Below are the formation energy and mean nearest-neighbour distance of 13 crystals that contain zirconium. None of these numbers are measured. They come from PBEsol calculations done in VASP. The mean atomic mass is listed for reference. It is fixed by the formula rather than computed. These calculations do not show which of the crystals can be made in practice, and some are known only on paper.

| crystal | structure | mean atomic mass (u) | formation energy (eV/atom) | mean nearest-neighbour distance (Å) |
|---|---|---|---|---|
| ZrB12 | Fm-3m | 17.0 | -0.23 | 1.76 |
| ZrHf2SiO8 | R3m | 50.4 | -3.10 | 2.04 |
| Zr3SnO4F6 | Fm-3m | 40.7 | -3.39 | 2.18 |
| Na2CaZrO4 | P1 | 30.2 | -2.72 | 2.19 |
| Zr4HfTiN6 | Pm | 56.3 | -1.95 | 2.22 |
| Zr5TiN6 | P-6m2 | 49.0 | -1.88 | 2.25 |
| ScZr2InN4 | Cmmm | 49.8 | -1.38 | 2.26 |
| ZrTi2TaSi8 | Pmm2 | 49.4 | -0.61 | 2.52 |
| ZrNbSi2 | Pmc2_1 | 60.1 | -0.81 | 2.54 |
| ZrVSi2 | Pmmm | 49.6 | -0.41 | 2.64 |
| YZrPt2 | Amm2 | 142.6 | -1.12 | 2.79 |
| Zr5Sb4 | P6_3/mcm | 104.8 | -0.77 | 2.89 |
| SrZrBi2 | R-3m | 149.2 | -0.61 | 3.07 |

In most cases, a crystal whose mean atomic mass is higher also has a mean nearest-neighbour distance that is larger. The trend does not hold everywhere. ZrHf2SiO8 has a higher mean atomic mass than Zr5TiN6 (50.4 u vs. 49.0 u), and still its mean nearest-neighbour distance (2.04 Å) is smaller than that of Zr5TiN6 (2.25 Å). With mean atomic masses of 50.4 u and 49.6 u, ZrHf2SiO8 and ZrVSi2 are very close in mean atomic mass. Their mean nearest-neighbour distances, 2.04 Å and 2.64 Å, are not.